## Table of maximum zone-centre phonon frequency without LO shift and density for crystals of space group P6/mmm

The maximum zone-centre phonon frequency without LO shift and density of 12 crystals of space group P6/mmm are tabulated below. I obtained them from calculations with MACE-MPA-0, carried out in MACE.

| crystal | max. phonon at Γ, no LO shift (cm⁻¹) | density (g/cm³) |
|---|---|---|
| KAl4IO6 | 1045.54 | 2.4 |
| Cs2Zn3TeN2 | 636.45 | 4.3 |
| Li3LaMn2 | 470.61 | 3.9 |
| CaZrIr6Si4 | 457.05 | 12.0 |
| VCo6Si6 | 453.55 | 6.3 |
| Ni6MoSi6 | 446.62 | 6.7 |
| MgGa6Fe6 | 276.00 | 7.1 |
| Cu2W | 273.96 | 13.2 |
| LaCu2 | 170.94 | 7.0 |
| Ag2Bi | 132.20 | 10.1 |
| In2Tl | 85.97 | 8.3 |
| TlPb2 | 76.64 | 10.7 |

The density ranges from 2.4 g/cm³ for KAl4IO6 to 13.2 g/cm³ for Cu2W. Sorting the table by maximum zone-centre phonon frequency without LO shift puts most crystals in roughly the reverse order by density, so a higher maximum zone-centre phonon frequency without LO shift usually means a lower density. Not every crystal fits. Compared with LaCu2, CaZrIr6Si4 has a higher maximum zone-centre phonon frequency without LO shift (457.05 cm⁻¹ versus 170.94 cm⁻¹) but a higher density (12.0 g/cm³ versus 7.0 g/cm³). I cannot judge from these calculations whether each of these crystals can be made. Some exist only as calculated structures on paper.